Computed mean nearest-neighbour distance and surface energy for films that contain antimony

So we have 13 films that contain antimony. For each, the table shows the mean nearest-neighbour distance and surface energy, calculated with PBEsol. The code was the unnamed code.

```
crystal          crystal structure    film  mean nearest-neighbour distance (Å)  surface energy (J/m²)
AlInSbN(11-20)                P3m1   7.7 Å                               2.1035                  0.220
Sb4Te5Se(010)                   Cm   4.2 Å                               2.7167                  0.252
BiSb3Te5Se(010)                 Cm   4.3 Å                               2.7341                  0.267
AuSn2Sb2(100)                 Aea2  13.1 Å                               2.7534                  0.268
AlGaInSb3(100)                Imm2   4.4 Å                               2.6478                  0.452
Ga2SbAs(11-20)                 R3m   8.3 Å                               2.4911                  0.549
Sr2MgSb2(010)               Cmc2_1   8.8 Å                               2.9958                  0.624
BeSnSb2(110)                 I-42d  10.7 Å                               2.5164                  0.717
CuAuSb(010)                   Pmm2  14.7 Å                               2.6401                  0.749
RhSb2(001)                  P2_1/c   6.0 Å                               2.5672                  0.754
Al3Ga2Sb5(100)                  C2   4.9 Å                               2.7696                  0.867
ScPdSb(110)           half-Heusler   6.7 Å                               2.6606                  1.411
Hf2AlPt2Sb(110)              I-42d   6.6 Å                               2.5957                  1.939
```

The mean nearest-neighbour distance runs from 2.1035 Å for AlInSbN(11-20) up to 2.9958 Å for Sr2MgSb2(010). Compare the surface energy with the mean nearest-neighbour distance. There's no clear pattern in this table.